# Table of lattice parameter a and density for crystals of space group P4/mmm that contain hydrogen

For 10 crystals of space group P4/mmm that contain hydrogen, the lattice parameter a and density listed here were obtained from calculations with PET-OMAD-S, carried out in UPET 0.3.1. Unlike the other columns, the mean atomic mass requires no calculation, being fixed by the formula.

```json
[
  {"crystal": "Cd2AsH", "a (Å)": 4.3765, "density (g/cm³)": 7.01, "mean atomic mass (u)": 75},
  {"crystal": "CsRbH2", "a (Å)": 4.3156, "density (g/cm³)": 3.21, "mean atomic mass (u)": 55},
  {"crystal": "InHF2", "a (Å)": 4.2125, "density (g/cm³)": 3.90, "mean atomic mass (u)": 38},
  {"crystal": "Mg2AsH", "a (Å)": 4.2057, "density (g/cm³)": 3.23, "mean atomic mass (u)": 31},
  {"crystal": "RbLiH2", "a (Å)": 3.7675, "density (g/cm³)": 2.07, "mean atomic mass (u)": 24},
  {"crystal": "CdPbH4", "a (Å)": 3.6530, "density (g/cm³)": 7.40, "mean atomic mass (u)": 54},
  {"crystal": "ZnCuH2", "a (Å)": 3.6050, "density (g/cm³)": 6.67, "mean atomic mass (u)": 33},
  {"crystal": "SiTeH2", "a (Å)": 3.3721, "density (g/cm³)": 4.24, "mean atomic mass (u)": 39},
  {"crystal": "SiH2S", "a (Å)": 3.3590, "density (g/cm³)": 2.10, "mean atomic mass (u)": 16},
  {"crystal": "MgNiH2", "a (Å)": 3.2547, "density (g/cm³)": 4.23, "mean atomic mass (u)": 21}
]
```

Taken as a whole, the table shows a higher mean atomic mass for crystals whose lattice parameter a is larger. The tendency does not hold for Mg2AsH and SiTeH2. With a lattice parameter a of 4.2057 Å, Mg2AsH lies above SiTeH2 at 3.3721 Å, yet the mean atomic mass of Mg2AsH is lower, with 31 u against 39 u. The values of lattice parameter a lie between 3.2547 Å, found for MgNiH2, and 4.3765 Å, found for Cd2AsH.